Below, the table shows the mean nearest-neighbour distance and formation energy of 12 crystals that contain tin, as we calculate them with PBEsol in GPAW 26.7.0. Unlike the other columns, the mean atomic mass is not a calculated result but follows from the formula.

\begin{tabular}{lrrrr}
\hline
crystal & structure & mean nearest-neighbour distance (Å) & mean atomic mass (u) & formation energy (eV/atom) \\
\hline
MgSnPb & Fmmm & 3.0626 & 116.74 & -0.0427 \\
Ge5Sn3 & Cm & 2.5588 & 89.91 & 0.0867 \\
GeSn6C5 & R3 & 2.2209 & 70.41 & 0.7545 \\
BaSrZrSnO6 & F-43m & 2.2257 & 53.09 & -2.8542 \\
GeSnSb2Te5 & P1 & 2.9199 & 119.21 & -0.1047 \\
Ca3La3Sn2 & Pmmm & 3.4752 & 96.80 & -0.4377 \\
Hf3SnS8 & I-42m & 2.4802 & 75.89 & -1.1702 \\
GaSnH5 & Immm & 1.8377 & 27.64 & 0.3078 \\
TiNbSn2O6 & I4mm & 1.9966 & 47.42 & -2.1711 \\
SnSiO4 & Fmmm & 1.7162 & 35.13 & -1.9614 \\
CuAuSn2 & P-31m & 2.6872 & 124.48 & -0.1469 \\
Ti3SnO4 & Imm2 & 2.1025 & 40.79 & -2.1914 \\
\hline
\end{tabular}

As a rule, the table shows a higher mean atomic mass for crystals whose mean nearest-neighbour distance is larger. The trend breaks for Ca3La3Sn2 and CuAuSn2. Although the mean nearest-neighbour distance of Ca3La3Sn2 is larger (3.4752 Å, compared with 2.6872 Å for CuAuSn2), the mean atomic mass of Ca3La3Sn2 is lower (96.80 u, compared with 124.48 u). Of all the crystals here, Ca3La3Sn2 shows the largest mean nearest-neighbour distance, at 3.4752 Å, while SnSiO4 shows the smallest mean nearest-neighbour distance, at 1.7162 Å.